### Crystals of space group Amm2: computed densities of states near the Fermi level

I calculated the densities of states near the Fermi level of 12 crystals of space group Amm2 with r2SCAN in VASP. The results are in the table. The structures used here were relaxed beforehand with PBEsol. The mean atomic mass column comes from the formula, not from the calculations.

| crystal | DOS within 0.2 eV of the Fermi level (states/eV per atom) | mean atomic mass (u) |
|---|---|---|
| CdPbTeSe | 0.09 | 132 |
| NiCu2Ag3Pb2 | 0.37 | 115 |
| Si7C | 0.07 | 26 |
| PdPt3Si4 | 0.13 | 100 |
| Ta2NbN3 | 0.03 | 83 |
| Si5C3 | 0.22 | 22 |
| Ni2PdPt3Si3 | 0.21 | 99 |
| NbAl2CoNi2 | 0.53 | 54 |
| Si5Pb3 | 0.23 | 95 |
| W2Si3Ge | 0.08 | 87 |
| In4As3N | 0.13 | 87 |
| HfTiSi4 | 0.21 | 56 |

The density of states near the Fermi level is highest for NbAl2CoNi2 (0.53 states/eV per atom) and lowest for Ta2NbN3 (0.03 states/eV per atom). The density of states near the Fermi level does not follow the mean atomic mass in any clear way in this set. For the 3 crystals that contain nickel, the density of states near the Fermi level averages 0.37 states/eV per atom. The remaining crystals average 0.13 states/eV per atom.